## Crystals that contain lithium: volume per atom, density and formation energy

The volume per atom, density and formation energy of 15 crystals that contain lithium follow. They were calculated with GPAW 26.7.0, using PBE.

| crystal | structure | volume per atom (Å³) | density (g/cm³) | formation energy (eV/atom) |
|---|---|---|---|---|
| Li4InAuSn2 | R-3m | 18.387 | 6.513 | -0.3805 |
| LiIr6P4 | P-6m2 | 14.239 | 13.615 | -0.4343 |
| LiIn3 | P6_3/mmc | 23.864 | 6.113 | -0.1441 |
| LiMg2Ge | F-43m | 19.096 | 2.787 | -0.1228 |
| Na2LiBr2Cl | P3m1 | 23.792 | 2.887 | -1.6952 |
| CsLiBrCl | P4/nmm | 32.286 | 3.281 | -1.8429 |
| Li2TiCu2S4 | I-42m | 18.556 | 3.153 | -0.9255 |
| Li2InPb | P4/mmm | 21.203 | 6.577 | -0.2891 |
| Li18Si5Ge3 | P3m1 | 15.353 | 2.010 | -0.2834 |
| LiPN2 | I-42d | 9.598 | 2.851 | -0.7551 |
| LiFeP | P4/nmm | 13.447 | 3.859 | -0.6543 |
| CaLi2Si | P4/mmm | 21.003 | 1.622 | -0.0016 |
| LiAgSn | P6_3/mmc | 20.216 | 6.394 | -0.2392 |
| Li6AlPb5 | P3m1 | 22.431 | 6.814 | -0.2032 |
| Li2Mg | I4/mmm | 20.086 | 1.052 | -0.0454 |

The highest formation energy belongs to CaLi2Si, at -0.0016 eV/atom. The lowest formation energy belongs to CsLiBrCl, at -1.8429 eV/atom. In this table the formation energy and the density show no clear relation. Measured volumes are usually slightly smaller than those from PBE. Measured densities are correspondingly slightly higher.